For 10 crystals of four elements we calculated the density, effective hole mass, volume per atom and band gap with WC in GPAW, and the table collects the results.

```
crystal	density (g/cm³)	hole mass (mₑ)	volume per atom (Å³)	band gap (eV)
ZnGaInTe4 (I-4)	5.848	0.2	30.8	0.939
NaGa2TlTe4 (I422)	6.403	0.5	28.4	0.770
Ga2TeSeS (Cc)	4.678	0.4	26.8	1.681
ScPSe2S2 (C2)	3.458	1.1	23.8	0.816
Zn3CdSe2S2 (P3m1)	5.000	0.3	22.0	0.697
Rb2KBiF6 (Fm-3m)	4.124	2.0	21.5	4.742
Li2Ga2SeS3 (C2)	3.271	0.6	20.8	2.640
AlGaB2As4 (P-42m)	4.818	0.2	18.0	0.606
BaLiPdH3 (P6_3/mmc)	4.929	0.4	14.2	1.228
HfZn2GeO6 (R3)	7.527	3.5	10.5	2.988
```

For the 5 crystals that contain gallium, the effective hole mass averages 0.4 mₑ, compared with 1.5 mₑ for the remaining ones. The band gap and the effective hole mass mostly go up together here. Where the band gap is larger, the effective hole mass is usually larger too. One pair that breaks the pattern is Ga2TeSeS and ScPSe2S2. The band gap of Ga2TeSeS is 1.681 eV and that of ScPSe2S2 is 0.816 eV, yet the effective hole mass of Ga2TeSeS, 0.4 mₑ, is smaller than the 1.1 mₑ of ScPSe2S2.